### Elastic constant C11, elastic constant C12, elastic constant C13 and mean nearest-neighbour distance of crystals of space group I-4m2

Below are the elastic constant C11, elastic constant C12, elastic constant C13 and mean nearest-neighbour distance of 18 crystals of space group I-4m2. We calculated them with PET-MAD-S 1.6, using UPET.

| crystal | C11 (GPa) | C12 (GPa) | C13 (GPa) | mean nearest-neighbour distance (Å) |
|---|---|---|---|---|
| ZnHg4Se5 | 73.48 | 28 | 43.5 | 2.62 |
| LiTa2InN4 | 496.05 | 208 | 104.0 | 2.17 |
| Al2GaSb3 | 91.59 | 21 | 38.5 | 2.67 |
| Zr2Hf2CN2 | 390.19 | 72 | 81.8 | 2.25 |
| Al2InAs2P | 123.53 | 27 | 50.0 | 2.46 |
| AlGa2As2N | 170.81 | 39 | 65.1 | 2.25 |
| TaWO4 | 627.10 | 113 | 38.5 | 1.99 |
| Al3Sb2As | 102.14 | 22 | 41.4 | 2.59 |
| LiTa2SbN4 | 449.30 | 154 | 58.7 | 2.20 |
| Ga2InSb2P | 94.41 | 23 | 39.4 | 2.57 |
| AlIn4As3P2 | 108.00 | 29 | 49.8 | 2.54 |
| AlIn2Sb2As | 83.31 | 23 | 39.5 | 2.67 |
| AlB2PN2 | 430.16 | 29 | 134.7 | 1.78 |
| AlIn2SbP2 | 104.65 | 32 | 47.6 | 2.53 |
| W2Ge3C5 | 310.16 | 77 | 168.7 | 1.99 |
| ZrHf2TiN4 | 519.93 | 81 | 79.3 | 2.23 |
| In2CuSbS2 | 97.97 | 34 | 47.7 | 2.49 |
| Si4Ge5Sn | 132.10 | 32 | 51.4 | 2.43 |

On the whole, a crystal with a larger mean nearest-neighbour distance has a lower elastic constant C11. This is a tendency, not a law. ZrHf2TiN4 and W2Ge3C5 break the pattern. With 2.23 Å against 1.99 Å, ZrHf2TiN4 has the larger mean nearest-neighbour distance. Its elastic constant C11 of 519.93 GPa is higher than the 310.16 GPa of W2Ge3C5. AlGa2As2N and ZrHf2TiN4 have almost the same mean nearest-neighbour distance: 2.25 Å and 2.23 Å. Their elastic constant C11 differs clearly, 170.81 GPa against 519.93 GPa.